# Table of distance to the site's neighbours and change in volume per atom for point defects in crystals that contain antimony

Using VASP 6.6.1 at the PBEsol level, we calculated the distance to the site's neighbours and change in volume per atom of 14 point defects in crystals that contain antimony. The results are tabulated below.

```
crystal,crystal structure,defect,mean distance to neighbours (Å),change in volume (%)
Ga2SbP,R3m,"Si-doped, cell of 32 atoms",2.499,0.4
AlGa2SbP2,P3m1,"Sn-doped, cell of 24 atoms",2.553,2.5
FeSb2,Pnnm,6.25% Sn,2.577,0.2
GaIn2Sb3,Pm,"Ge-doped, cell of 24 atoms",2.582,-1.9
LaFe4Sb12,Im-3,25% Ru,2.597,1.8
TaRuSb,half-Heusler,"W-doped, cell of 24 atoms",2.618,-0.4
In3SbAsP,Pm,8.33% Cd,2.622,-0.6
Cs3Sb2Cl9,P321,"Bi-doped, cell of 28 atoms",2.696,0.9
LiSbS2,C2/c,"25% Sn, +0.5% biaxial strain in the (100) plane",2.711,-0.5
Al5InSb6,C222,"Hg-doped, cell of 24 atoms",2.773,0.9
GaInSb2,P3m1,12.5% Te,2.841,1.7
GaAlSb2,R3m,"Pb-doped, +2.4% biaxial strain in the (0001) plane, cell of 28 atoms",2.942,1.2
GaIn2Sb2As,P3m1,25% Pb,2.953,3.1
BiSb3,R3m,"Sn-doped, cell of 28 atoms",3.098,0.0
```

The distance to the site's neighbours ranges from 2.499 Å for Si-doped Ga2SbP to 3.098 Å for Sn-doped BiSb3. The change in volume per atom does not appear to follow the distance to the site's neighbours in any consistent way here. The mean distance to the site's neighbours is 2.558 Å among the 3 crystals that contain phosphorus and 2.763 Å among the rest.